Calculations with PBEsol in VASP supplied the volume per atom, density and band gap shown below for 11 crystals of space group C222 that contain oxygen.

```json
[
  {"crystal": "ZrTi2O6", "volume per atom (Å³)": 21.392, "density (g/cm³)": 2.44, "band gap (eV)": 3.7},
  {"crystal": "TiGe2O6", "volume per atom (Å³)": 17.693, "density (g/cm³)": 3.02, "band gap (eV)": 4.1},
  {"crystal": "ZrSi2O6", "volume per atom (Å³)": 17.186, "density (g/cm³)": 2.61, "band gap (eV)": 5.0},
  {"crystal": "Hf3NbO8", "volume per atom (Å³)": 13.562, "density (g/cm³)": 7.72, "band gap (eV)": 0.0},
  {"crystal": "Ti2TaNbO8", "volume per atom (Å³)": 12.150, "density (g/cm³)": 5.67, "band gap (eV)": 0.0},
  {"crystal": "HfTi2GeO8", "volume per atom (Å³)": 11.771, "density (g/cm³)": 5.58, "band gap (eV)": 2.4},
  {"crystal": "Ti3WO8", "volume per atom (Å³)": 11.676, "density (g/cm³)": 5.40, "band gap (eV)": 0.0},
  {"crystal": "Ti2VWO8", "volume per atom (Å³)": 11.371, "density (g/cm³)": 5.58, "band gap (eV)": 0.0},
  {"crystal": "NbV3O8", "volume per atom (Å³)": 11.287, "density (g/cm³)": 4.58, "band gap (eV)": 0.0},
  {"crystal": "HfTi2SiO8", "volume per atom (Å³)": 11.205, "density (g/cm³)": 5.31, "band gap (eV)": 2.2},
  {"crystal": "TiSi3O8", "volume per atom (Å³)": 9.325, "density (g/cm³)": 3.86, "band gap (eV)": 3.0}
]
```

As a rule, though not without exceptions, the crystals whose band gap is larger have the lower density. One exception is HfTi2GeO8: its band gap of 2.4 eV is larger than the 0.0 eV of NbV3O8, but its density, 5.58 g/cm³, is higher than that of NbV3O8, 4.58 g/cm³. The 3 crystals that contain hafnium have a mean density of 6.20 g/cm³, against 4.14 g/cm³ for the others. At one end of the range stands Hf3NbO8, with a density of 7.72 g/cm³. At the other stands ZrTi2O6, with 2.44 g/cm³.

As a rule, PBEsol gives band gaps smaller than the measured values.